## Results: Poisson's ratio, longitudinal speed of sound, mean nearest-neighbour distance and elastic constant C11 for crystals of space group R-3m

This table holds the Poisson's ratio, longitudinal speed of sound, mean nearest-neighbour distance and elastic constant C11 of 10 crystals of space group R-3m, calculated with r2SCAN in the unnamed plane-wave code.

```
crystal	Poisson's ratio	longitudinal speed of sound (km/s)	mean nearest-neighbour distance (Å)	C11 (GPa)
AlGaAu2O4	0.3378	5.3	1.995	294.6
ZrMoSi2	0.3364	6.1	2.551	223.1
Nb2Mo3	0.3305	6.1	2.747	348.8
AlCu	0.3231	5.8	2.587	173.9
Ta2Re3	0.2836	5.2	2.730	525.7
Li5Zr2	0.2745	4.0	2.736	46.7
KBiO2	0.2740	4.4	2.518	150.0
HfZn3Ga3	0.2539	4.5	2.751	189.0
CsCrS2	0.2384	4.9	2.706	112.8
Ga3AlN4	0.2193	8.5	2.079	542.5
```

On the whole, the elastic constant C11 is higher where the longitudinal speed of sound is higher. An exception is ZrMoSi2: its longitudinal speed of sound is higher than that of Ta2Re3 (6.1 km/s against 5.2 km/s), yet its elastic constant C11 is lower (223.1 GPa against 525.7 GPa).

Of all entries, Ga3AlN4 comes out with the highest elastic constant C11 (542.5 GPa). The lowest elastic constant C11 is that of Li5Zr2, at 46.7 GPa. Similar longitudinal speed of sound does not mean similar elastic constant C11 here: AlGaAu2O4 (5.3 km/s, 294.6 GPa) and Ta2Re3 (5.2 km/s, 525.7 GPa).